Formation energy and volume per atom for a set of crystals of space group P-62m

Below, 9 crystals of space group P-62m are listed together with their formation energy and volume per atom. All values were obtained from calculations with PBE in GPAW.

```
crystal     formation energy (eV/atom)  volume per atom (Å³)
Al3CuTe2S3                     -0.4178                 28.44
Ba2NaLiAs2                     -0.9016                 29.47
ZrNiSn                         -0.5412                 18.05
MoN                            -0.2081                 10.87
Zr6Sn2B                        -0.4940                 20.81
TiRuC                          -0.2950                 11.11
Ba2NaLiSb2                     -0.8831                 34.19
Ba2NaLiP2                      -0.8407                 27.54
GaIn2                           0.0304                 24.51
```

In most cases, the formation energy is lower where the volume per atom is larger. An exception is formed by Al3CuTe2S3 and ZrNiSn: Al3CuTe2S3 has the larger volume per atom (28.44 Å³ against 18.05 Å³), yet its formation energy is higher (-0.4178 eV/atom against -0.5412 eV/atom). Likewise, GaIn2 is found to have a larger volume per atom than TiRuC, 24.51 Å³ as opposed to 11.11 Å³, while its formation energy is nevertheless higher, with 0.0304 eV/atom for GaIn2 and -0.2950 eV/atom for TiRuC. The volume per atom ranges from 10.87 Å³ for MoN to 34.19 Å³ for Ba2NaLiSb2. Crystals that contain sodium, 3 in number, average 30.40 Å³ in volume per atom, while the remaining crystals average 18.96 Å³. The volume per atom increases at every step of the series Ba2NaLiP2 27.54 Å³, Ba2NaLiAs2 29.47 Å³, Ba2NaLiSb2 34.19 Å³, in which a single element moves down its group.